Calculated with PBEsol in VASP 6.6.1, the minimum optical phonon frequency, maximum zone-centre phonon frequency without LO shift and mean nearest-neighbour distance of 9 crystals of space group Fd-3m are set out below.

```
crystal	min. optical phonon at Γ (cm⁻¹)	max. phonon at Γ, no LO shift (cm⁻¹)	mean nearest-neighbour distance (Å)
Ni3N4	207.38	686.9	1.841
VW	193.15	292.0	2.652
LiZn	149.65	412.2	2.624
Pt3S4	84.07	436.3	2.340
HfTe2	51.47	170.6	2.865
HfS2	50.90	330.1	2.528
Yb2Ti2O7	10.00	790.9	2.002
Ir	-131.92	327.1	2.669
GeO2	-151.50	1084.3	1.719
```

Where the mean nearest-neighbour distance is larger, the maximum zone-centre phonon frequency without LO shift is generally lower. One departure from the tendency involves LiZn and HfS2. Although LiZn has the larger mean nearest-neighbour distance of the two, at 2.624 Å against 2.528 Å, its maximum zone-centre phonon frequency without LO shift of 412.2 cm⁻¹ is higher than the 330.1 cm⁻¹ of HfS2. The values of mean nearest-neighbour distance span the interval between GeO2, with 1.719 Å, and HfTe2, with 2.865 Å. Frequencies listed as negative in the table are imaginary. Where they occur, the structure is not stable in the form given.